Below are density of states near the Fermi level and work function of 10 films that contain phosphorus, all computed with revPBE in SIESTA. Structural relaxation used a different method, PBEsol.

| crystal | crystal structure | film | DOS within 0.2 eV of the Fermi level (states/eV per atom) | work function (eV) |
|---|---|---|---|---|
| Mn2CoNiP2(010) | P2_1/m | 6.8 Å | 0.68 | 4.2 |
| Ta2AsP(11-20) | P-6m2 | 10.0 Å | 0.53 | 3.9 |
| CoWP(001) | Pnma | 6.7 Å | 0.70 | 3.9 |
| In5Bi2P3(100) | I-4m2 | 6.6 Å | 0.16 | 4.2 |
| CsMn2P2(101) | I4/mmm | 10.9 Å | 0.54 | 3.4 |
| SrSnP(100) | P4/nmm | 6.5 Å | 0.24 | 2.9 |
| WP(11-20) | WC type | 4.8 Å | 0.26 | 4.4 |
| Ta2BP(11-20) | R-3m | 8.3 Å | 0.54 | 4.1 |
| WP2(010) | Cmc2_1 | 16.7 Å | 0.30 | 4.7 |
| ZrVP(100) | Pnma | 9.8 Å | 0.69 | 4.1 |

Sorting by density of states near the Fermi level leaves the work function without a clear pattern. Density of states near the Fermi level ranges from 0.16 states/eV per atom for In5Bi2P3(100) to 0.70 states/eV per atom for CoWP(001).